Table of effective electron mass and formation energy for crystals that contain hafnium

I calculated effective electron mass and formation energy for 13 crystals that contain hafnium with PBEsol, using Quantum ESPRESSO 7.5. The results are collected in the table below. The results do not establish that all of these crystals can be made. Some of them are only known on paper.

```
crystal       structure  electron mass (mₑ)  formation energy (eV/atom)
HfSnS4             Imma               0.257                     -0.9616
ZrHfPb2O6           R3m               0.346                     -2.5973
SrHf2PbS6          Amm2               0.398                     -1.4769
ScHf2AgO6         I-42m               0.423                     -2.8830
Hf3GeO8            Pmm2               0.450                     -3.0395
HfPdSi     half-Heusler               0.644                     -0.7872
ZrHfGe2O6           R3m               0.689                     -2.5135
Zr3Hf2O10          R-3m               0.893                     -3.5427
SrHfTa2O8            Cm               1.039                     -3.1013
ZrHf3O8              P1               1.343                     -3.6069
HfTi3O8              Pm               1.667                     -3.1757
ZrHfSi2O8         I-4m2               1.871                     -3.2807
CaLa2HfO6        P2_1/c               1.931                     -3.5006
```

The largest value of effective electron mass in this set, 1.931 mₑ, is that of CaLa2HfO6. The smallest, 0.257 mₑ, is that of HfSnS4. The formation energy and the effective electron mass tend to move in opposite directions: a higher formation energy usually comes with a smaller effective electron mass. This does not hold for HfPdSi and ZrHfPb2O6. Although HfPdSi has the higher formation energy (-0.7872 eV/atom against -2.5973 eV/atom), its effective electron mass of 0.644 mₑ is larger than that of ZrHfPb2O6, 0.346 mₑ. I obtain almost equal formation energies for Zr3Hf2O10 and CaLa2HfO6, -3.5427 eV/atom and -3.5006 eV/atom, yet an effective electron mass of 0.893 mₑ for Zr3Hf2O10 and 1.931 mₑ for CaLa2HfO6.